The table covers 18 crystals that contain zinc. Its columns give the bulk modulus and elastic constant C44, computed with Stillinger-Weber in LAMMPS. Mean atomic mass comes from the chemical formula alone. No calculation was needed for it.

| crystal | structure | bulk modulus (GPa) | mean atomic mass (u) | C44 (GPa) |
|---|---|---|---|---|
| Zn6TeSeS4 | P3m1 | 100 | 61 | 28 |
| Zn2CdS3 | P6_3mc | 82 | 57 | 28 |
| Zn5Cd2S7 | R3m | 82 | 55 | 27 |
| Zn4TeSeS2 | I-42m | 81 | 67 | 42 |
| Zn6Cd2Se3S5 | P3m1 | 79 | 63 | 30 |
| Zn4Cd4SeS7 | P3m1 | 75 | 63 | 34 |
| ZnHg6S7 | I-4m2 | 71 | 107 | 23 |
| Zn4Hg4Te3SeS4 | P3m1 | 68 | 103 | 23 |
| Zn2Cd2TeSe2S | R3m | 67 | 84 | 29 |
| ZnSe | wurtzite | 63 | 72 | 25 |
| Zn3Cd5Se7S | R3m | 59 | 84 | 26 |
| ZnHgSe2 | R3m | 59 | 106 | 17 |
| Zn6Te5Se | P3m1 | 59 | 92 | 22 |
| Zn3HgTe3Se | R3m | 53 | 107 | 19 |
| Zn4HgTe5 | I-4 | 51 | 110 | 22 |
| Zn2CdTe3 | P6_3mc | 50 | 104 | 17 |
| ZnHg2Te3 | P3m1 | 46 | 142 | 13 |
| ZnCd2HgTe4 | P-4m2 | 45 | 125 | 21 |

The highest bulk modulus belongs to Zn6TeSeS4, with 100 GPa. The lowest bulk modulus belongs to ZnCd2HgTe4, with 45 GPa. Crystals with a higher mean atomic mass tend to have a lower bulk modulus. The rule is not strict. ZnHg6S7 is an exception. Its mean atomic mass is higher than that of Zn3Cd5Se7S (107 u against 84 u). Yet its bulk modulus is higher: 71 GPa against 59 GPa. Split the table in two. The 10 crystals that contain sulfur have a mean bulk modulus of 76 GPa. The others have a mean of 53 GPa.